**Films with (11-20) faces: calculated band gap and electron affinity**

The table lists the band gap and electron affinity of 16 films with (11-20) faces, as calculated at the LDA level with CP2K. The crystal structures had been relaxed beforehand with r2SCAN.

\begin{tabular}{lrrrr}
\hline
crystal & crystal structure & film & band gap (eV) & electron affinity (eV) \\
\hline
GaInAsN(11-20) & R3m & 5.4 Å & 0.177 & 4.7 \\
GaInF6(11-20) & R-3 & 10.3 Å & 3.112 & 6.9 \\
CaZrNi2Sb2(11-20) & R3m & 8.7 Å & 0.188 & 3.8 \\
ZnS(11-20) & R3m & 7.6 Å & 2.494 & 3.7 \\
AlBN2(11-20) & P3m1 & 5.7 Å & 2.447 & 2.9 \\
InAgSe2(11-20) & P3m1 & 4.3 Å & 1.679 & 4.2 \\
Zn2Cd2HgS5(11-20) & R3m & 4.0 Å & 2.117 & 4.0 \\
MgZn2Te3(11-20) & P3m1 & 4.4 Å & 2.595 & 3.2 \\
RbSbF6(11-20) & R-3 & 15.5 Å & 4.939 & 5.0 \\
ScTlS2(11-20) & P6\_3/mmc & 3.7 Å & 2.422 & 3.5 \\
GaAlN2(11-20) & R3m & 6.3 Å & 2.020 & 4.0 \\
MnZnS2(11-20) & P3m1 & 5.8 Å & 0.637 & 4.4 \\
Cd2SeS(11-20) & P3m1 & 6.3 Å & 1.777 & 4.3 \\
GaAgO2(11-20) & R-3m & 7.5 Å & 0.643 & 5.0 \\
Ga3In2SbAs4(11-20) & R3m & 6.3 Å & 0.344 & 4.7 \\
NaSbO3(11-20) & R-3 & 10.7 Å & 1.967 & 5.2 \\
\hline
\end{tabular}

The electron affinity ranges from 2.9 eV for AlBN2(11-20) to 6.9 eV for GaInF6(11-20). For the crystals listed, the electron affinity does not follow the band gap in any evident way. When the crystals are divided according to whether they contain gallium, mean electron affinities of 5.1 eV (for the 5 that do) and 4.0 eV (for the others) are found.